Bulk modulus, elastic constant C44 and elastic constant C13 of crystals of space group R3c

The table lists bulk modulus, elastic constant C44 and elastic constant C13 for 17 crystals of space group R3c. We compute every value with MACE-MPA-0, running MACE 0.3.16.

```
crystal  bulk modulus (GPa)  C44 (GPa)  C13 (GPa)
ZnSiS3                   57       3.06      15.21
GaInS3                   59       4.66      27.14
AlGaSe3                  63      14.12      33.80
AlInSe3                  61      16.83      37.50
AlInS3                   81      25.19      47.99
LiBiO3                   80      53.46      50.01
Ag3AsO3                  51      15.07      51.23
GdGaO3                  121      58.28      70.92
LiTaO3                  118      86.71      73.44
NaTaO3                  126      59.08      76.14
AlInO3                  167      84.40      84.71
ScGaO3                  169      70.53      99.75
MgHfO3                  162      93.61     101.89
AlFeO3                  187      81.20     103.66
TiInO3                  156      50.95     113.08
VGaO3                   190      58.58     126.17
ScTiO3                  184      73.37     145.98
```

VGaO3 has the highest bulk modulus in the table, 190 GPa, and Ag3AsO3 has the lowest, 51 GPa. When the elastic constant C13 goes up, the bulk modulus mostly goes up with it.

Not every pair follows it. Ag3AsO3 has an elastic constant C13 of 51.23 GPa and AlGaSe3 one of 33.80 GPa, but the bulk modulus of Ag3AsO3 is 51 GPa, which is lower than the 63 GPa of AlGaSe3. The same thing happens with TiInO3 and ScGaO3. Going from ScGaO3 to TiInO3, the elastic constant C13 rises from 99.75 GPa to 113.08 GPa, and still the bulk modulus of TiInO3, at 156 GPa, is lower than the 169 GPa of ScGaO3. If we split the table, the 12 crystals that contain oxygen average 143 GPa in bulk modulus, while the rest average 64 GPa. AlInO3 167 GPa, AlInS3 81 GPa, AlInSe3 61 GPa: we swap one element for the next one down its group, and the bulk modulus goes down at every step.